# Table of effective hole mass, effective electron mass and band gap: crystals that contain cadmium

Below are effective hole mass, effective electron mass and band gap for 9 crystals that contain cadmium. The values come from LDA calculations run in Quantum ESPRESSO. Before these calculations, all structures had been relaxed with PBEsol. The mean atomic mass is not a calculated result. It follows from the formula.

```
crystal             hole mass (mₑ)  mean atomic mass (u)  electron mass (mₑ)  band gap (eV)
CdTe (zinc blende)            0.11                   120                0.04           0.49
MnCdTe2 (Cm)                  0.49                   106                1.15           0.77
CdSnSe2 (R3m)                 0.69                    97                0.13           0.47
CdPbS2 (R-3m)                 0.48                    96                0.22           0.65
Cd2SeS (P-4m2)                0.16                    84                0.06           0.51
CdS (P6_3mc)                  0.25                    72                0.10           0.85
Be5CdSe6 (P3m1)               0.51                    53                0.32           1.34
CdSe2O5 (C2/c)                1.69                    44                0.80           2.96
Be2CdN2 (P-3m1)               0.65                    32                0.24           1.34
```

CdSe2O5 has the largest band gap in the table, 2.96 eV. CdSnSe2 has the smallest, 0.47 eV. Sorting by band gap brings out an inverse trend. A larger band gap generally means a lower mean atomic mass. The tendency does not always hold. For MnCdTe2, the band gap is larger than for Cd2SeS (0.77 eV against 0.51 eV), and still its mean atomic mass is higher (106 u against 84 u).